Hafnium vacancies: defect formation energy and density of states near the Fermi level

The table lists the defect formation energy and density of states near the Fermi level of 12 hafnium vacancies, calculated with r2SCAN in VASP.

```json
[
  {"crystal": "Hf3CN2", "crystal structure": "Immm", "defect": "Hf vacancy (site 2 of 2), cell of 29 atoms", "defect formation energy (eV)": 3.6, "DOS within 0.4 eV of the Fermi level (states/eV per atom)": 0.200},
  {"crystal": "Hf3TaSi8", "crystal structure": "C222", "defect": "Hf vacancy (next to 2 Hf, 10 Si and 2 Ta), cell of 23 atoms", "defect formation energy (eV)": 4.2, "DOS within 0.4 eV of the Fermi level (states/eV per atom)": 0.317},
  {"crystal": "Hf4CN2", "crystal structure": "I4/mmm", "defect": "Hf vacancy (5-fold site), cell of 34 atoms", "defect formation energy (eV)": 4.0, "DOS within 0.4 eV of the Fermi level (states/eV per atom)": 0.383},
  {"crystal": "ZrHf2CN2", "crystal structure": "P3m1", "defect": "Hf vacancy (next to 3 C and 3 N), cell of 23 atoms", "defect formation energy (eV)": 4.6, "DOS within 0.4 eV of the Fermi level (states/eV per atom)": 0.153},
  {"crystal": "HfTi2CN2", "crystal structure": "Imm2", "defect": "Hf vacancy, cell of 29 atoms", "defect formation energy (eV)": 4.7, "DOS within 0.4 eV of the Fermi level (states/eV per atom)": 0.274},
  {"crystal": "Hf3Ge2", "crystal structure": "P4/mbm", "defect": "Hf vacancy (6-fold site), cell of 29 atoms", "defect formation energy (eV)": 3.4, "DOS within 0.4 eV of the Fermi level (states/eV per atom)": 0.596},
  {"crystal": "SrHfSb2", "crystal structure": "R-3m", "defect": "Hf vacancy, cell of 27 atoms", "defect formation energy (eV)": 3.7, "DOS within 0.4 eV of the Fermi level (states/eV per atom)": 0.385},
  {"crystal": "Zr3Hf2N5", "crystal structure": "C2/m", "defect": "Hf vacancy, cell of 29 atoms", "defect formation energy (eV)": 2.2, "DOS within 0.4 eV of the Fermi level (states/eV per atom)": 0.235},
  {"crystal": "Hf4CN3", "crystal structure": "Cmmm", "defect": "Hf vacancy (next to 1 C and 5 N), cell of 31 atoms", "defect formation energy (eV)": 2.6, "DOS within 0.4 eV of the Fermi level (states/eV per atom)": 0.205},
  {"crystal": "ZrHfC2", "crystal structure": "R-3m", "defect": "Hf vacancy, cell of 27 atoms", "defect formation energy (eV)": 9.9, "DOS within 0.4 eV of the Fermi level (states/eV per atom)": 0.290},
  {"crystal": "HfTaSi2", "crystal structure": "P4/mmm", "defect": "Hf vacancy, cell of 31 atoms", "defect formation energy (eV)": 3.0, "DOS within 0.4 eV of the Fermi level (states/eV per atom)": 0.478},
  {"crystal": "HfMoCN", "crystal structure": "P3m1", "defect": "Hf vacancy, cell of 35 atoms", "defect formation energy (eV)": 2.6, "DOS within 0.4 eV of the Fermi level (states/eV per atom)": 0.300}
]
```

The Hf vacancy in Hf3Ge2 has the highest density of states near the Fermi level in the table, 0.596 states/eV per atom. The Hf vacancy in ZrHf2CN2 has the lowest density of states near the Fermi level, 0.153 states/eV per atom. In this table, density of states near the Fermi level and defect formation energy show no clear relation. All defects are neutral. Their energies refer to atoms exchanged with the pure elements.